Results for crystals of three elements: effective electron masses

For 13 crystals of three elements, the effective electron masses were calculated with LDA, using Elk, and the results are collected in the table. Lattice and atomic positions were taken from an earlier relaxation carried out with PBE. The column of mean atomic mass comes from the formula, not from the calculations.

| crystal | structure | electron mass (mₑ) | mean atomic mass (u) |
|---|---|---|---|
| ScPtSb | half-Heusler | 0.110 | 120.60 |
| CdPbSe2 | R-3m | 0.191 | 119.39 |
| HfPtGe | half-Heusler | 0.218 | 148.73 |
| GaB3P4 | P-43m | 0.235 | 28.26 |
| GeSiC2 | P-4m2 | 0.308 | 31.18 |
| NaAlO2 | R-3m | 0.385 | 20.49 |
| Ca3PCl3 | Pm-3m | 0.445 | 36.79 |
| Ca3PF3 | Pm-3m | 0.446 | 29.74 |
| CsAgF2 | R-3m | 0.454 | 69.69 |
| BaSr3F8 | Pm-3m | 0.508 | 46.01 |
| HfPtSn | half-Heusler | 0.768 | 164.09 |
| TiSiO4 | Cmmm | 0.807 | 23.32 |
| ZrPtSn | half-Heusler | 0.854 | 135.00 |

Between the mean atomic mass and the effective electron mass, no consistent trend can be seen here. No crystal here exceeds ZrPtSn in effective electron mass, which reaches 0.854 mₑ, and none falls below ScPtSb, which comes to 0.110 mₑ.